# Maximum shift of a host atom, defect formation energy and maximum gap near the Fermi level: values for point defects in crystals that contain oxygen

The table below gives the maximum shift of a host atom, defect formation energy and maximum gap near the Fermi level of 18 point defects in crystals that contain oxygen, all calculated with r2SCAN in the unnamed code.

```
crystal,crystal structure,defect,max. shift of a host atom (Å),defect formation energy (eV),max. gap near the Fermi level (eV)
LaLuY2O6,P3m1,"O vacancy (next to 3 La, 6 O and 3 Y), cell of 29 atoms",0.06,6.8,2.6
Rb2SnO2,P2_12_12_1,"Rb vacancy (4-fold site), cell of 39 atoms",0.42,2.8,2.7
W4S3O5,–,"O vacancy (site 3 of 4), sheet, cell of 35 atoms",0.06,4.5,1.0
MgZnO2,R3m,"Mg-on-Zn antisite, cell of 28 atoms",0.01,-2.4,2.5
Lu2O3,Ia-3,"Lu vacancy (site 2 of 2), cell of 39 atoms",0.32,4.5,4.4
ZrSO,P4/nmm,"S vacancy, cell of 47 atoms",0.11,3.3,1.3
SiGeO4,Cmmm,"Ge-on-Si antisite, cell of 48 atoms",0.08,3.2,4.0
ScInCdO4,R3m,"Sc-on-Cd antisite, cell of 49 atoms",0.24,-5.4,2.0
InGaZnO4,Imma,"In-on-Ga antisite, cell of 28 atoms",0.16,0.9,2.3
Al2Ga2GeO8,C2/m,"O vacancy (next to 2 Al and 1 Ge), cell of 38 atoms",0.22,5.6,2.8
ScAl2InO6,R3,"In vacancy, cell of 39 atoms",0.21,8.6,3.4
ZnO,P4_2/mnm,"O vacancy, +3% biaxial strain in the (001) plane, cell of 31 atoms",0.24,4.2,1.9
SrZrTeO6,P312,"Zr interstitial, cell of 28 atoms",0.48,-3.9,2.6
Mg5Zn2O7,C2/m,"O vacancy (next to 4 Mg and 2 Zn), cell of 55 atoms",0.38,6.1,2.9
Ag2ReTcO8,I-4,"Ag vacancy (site 1 of 2), cell of 23 atoms",0.29,1.9,2.1
MgZn2O3,Pmm2,"O vacancy (site 4 of 4), cell of 23 atoms",0.21,5.2,1.5
Li2ZrTeO6,R3,"Zr vacancy, cell of 39 atoms",2.41,17.1,2.2
PbSb2S3O3,Cm,"Pb-on-Sb antisite, cell of 27 atoms",0.29,2.2,1.6
```

No consistent connection between the maximum shift of a host atom and the maximum gap near the Fermi level can be seen among these crystals. The maximum shift of a host atom is largest for the Zr vacancy in Li2ZrTeO6 and smallest for the Mg-on-Zn antisite in MgZnO2, the two values being 2.41 Å and 0.01 Å. Crystals that contain zirconium, 3 in number, show a mean maximum shift of a host atom of 1.00 Å, compared with 0.21 Å for the rest. Only neutral defects are treated, and the energies refer to atoms exchanged with the pure elements.